The table below lists the density, density of states near the Fermi level and volume per atom of 12 crystals of three elements, all calculated with PBE in GPAW 26.7.0.

| crystal | density (g/cm³) | DOS within 0.2 eV of the Fermi level (states/eV per atom) | volume per atom (Å³) |
|---|---|---|---|
| La2MgCu (P4/mmm) | 5.46 | 1.2 | 27.78 |
| Ti2ZnSi (Pmmm) | 5.26 | 0.8 | 14.93 |
| LiCoAs (P4/nmm) | 5.41 | 0.8 | 14.41 |
| TaAl2Pt (I4/mmm) | 11.17 | 0.6 | 15.98 |
| Co2SiGe (P4/mmm) | 7.71 | 0.5 | 11.76 |
| Ti3NbN4 (P4/mmm) | 6.12 | 0.4 | 9.92 |
| Nb2SiN3 (P-3m1) | 7.23 | 0.4 | 9.80 |
| Zn2SnPb (Pm) | 8.26 | 0.4 | 22.95 |
| AlGaCu (Fmmm) | 5.76 | 0.4 | 15.39 |
| CuGeO2 (P4/nmm) | 4.78 | 0.3 | 14.62 |
| Cu2AgSn (P2_1/m) | 9.02 | 0.3 | 16.28 |
| LiAl2Pd (Heusler) | 4.86 | 0.2 | 14.29 |

There's no clear trend linking the volume per atom to the density among these crystals. For reference: take the mean atomic mass in u, divide by the volume per atom in Å³, and multiply by 1.6605. That gives the density in g/cm³. At the top end for density is TaAl2Pt with 11.17 g/cm³. At the bottom is CuGeO2 with 4.78 g/cm³.

As a rule, PBE gives slightly larger volumes than measured, and so slightly lower densities.